# Table: density of states near the Fermi level, formation energy and density of crystals of space group P4/mmm that contain silver

Calculations with PBEsol in VASP gave the density of states near the Fermi level, formation energy and density listed here. The table holds 7 crystals of space group P4/mmm that contain silver. The mean atomic mass is not a calculated result. It follows from the formula.

\begin{tabular}{lrrrr}
\hline
crystal & mean atomic mass (u) & DOS within 0.2 eV of the Fermi level (states/eV per atom) & formation energy (eV/atom) & density (g/cm³) \\
\hline
Co2AgIr & 104 & 1.2 & 0.39 & 13.4 \\
Co2AgW & 102 & 1.3 & 0.43 & 13.3 \\
Ag6AsP & 94 & 0.3 & 0.11 & 9.4 \\
CdCu2Ag & 87 & 0.3 & 0.06 & 9.8 \\
AgSe3 & 86 & 0.4 & 0.10 & 6.7 \\
TiAl4Ag2Mo & 58 & 0.6 & -0.03 & 6.3 \\
Al2CuAg & 56 & 0.4 & -0.06 & 6.4 \\
\hline
\end{tabular}

Compare mean atomic mass and formation energy. In most cases, the crystal with the higher mean atomic mass also has the higher formation energy. The tendency does not hold for Co2AgIr and Co2AgW. The mean atomic mass is 104 u for Co2AgIr and 102 u for Co2AgW. The formation energy is 0.39 eV/atom for Co2AgIr and 0.43 eV/atom for Co2AgW, so lower for Co2AgIr.